# Work function, surface energy and density of states near the Fermi level for films that contain palladium

The work function, surface energy and density of states near the Fermi level of 13 films that contain palladium were calculated with PBE in SIESTA 5.4.2 and are listed below.

```
crystal,crystal structure,film,work function (eV),surface energy (J/m²),DOS within 0.2 eV of the Fermi level (states/eV per atom)
NiPd2RuGe2(100),P4/nmm,5.5 Å,4.4,1.4,0.661
In3Pd2(0001),P-3m1,11.3 Å,4.0,0.9,0.530
SrZnPdSi2(100),I-4m2,4.3 Å,2.7,1.1,0.421
Pd2Rh(100),C2/m,6.7 Å,5.1,1.9,2.800
FeCo2Pd(110),P4mm,3.7 Å,4.4,2.2,0.969
GaPd2(010),Pnma,6.2 Å,4.5,1.4,0.426
NiPdGe2(100),Pmn2_1,8.8 Å,4.4,1.3,0.511
Fe2CoPd(110),P4/mmm,7.8 Å,4.3,2.2,0.831
Ni2PdPt(110),Pmmm,4.3 Å,5.1,1.9,1.829
AgAu2Pd(11-20),P-6m2,8.7 Å,4.5,1.3,0.490
NiPd(10-10),P-3m1,4.7 Å,5.0,1.6,1.863
PdSe2(001),Pa-3,6.3 Å,5.1,0.3,0.274
NiPdSi2(010),Pmn2_1,16.1 Å,4.7,1.7,0.394
```

In most cases, the crystal with the higher density of states near the Fermi level also has the higher surface energy. In3Pd2(0001) and NiPdSi2(010) go against this. In3Pd2(0001) has the higher density of states near the Fermi level (0.530 states/eV per atom against 0.394 states/eV per atom), yet its surface energy is lower: 0.9 J/m² against 1.7 J/m².